We report the Fermi velocity and lattice parameter a of 15 crystals of the CdI2 type. All values were computed with LDA in VASP.

```
crystal,mean Fermi velocity (×10⁵ m/s),a (Å)
WMo2,7.737,4.419
TiTe2,4.615,3.671
GeSe2,3.658,3.580
TiSe2,4.523,3.442
TiBr2,2.528,3.387
TiS2,3.934,3.316
TaS2,5.749,3.297
Ag2Cl,9.243,3.193
WS2,4.588,3.146
VS2,3.613,3.107
Ag2O,4.068,3.039
Cu2Au,10.639,2.720
NiIr2,3.991,2.662
NiRu2,3.775,2.611
Co2Pd,3.693,2.564
```

The lattice parameter a spans from 2.564 Å for Co2Pd to 4.419 Å for WMo2. We find no clear trend between the Fermi velocity and the lattice parameter a. A similar Fermi velocity does not imply a similar lattice parameter a here. GeSe2 and Co2Pd have Fermi velocities of 3.658 ×10⁵ m/s and 3.693 ×10⁵ m/s but lattice parameters a of 3.580 Å and 2.564 Å. The lattice parameter a increases monotonically in TiS2 3.316 Å, TiSe2 3.442 Å, TiTe2 3.671 Å, where one element goes down its group.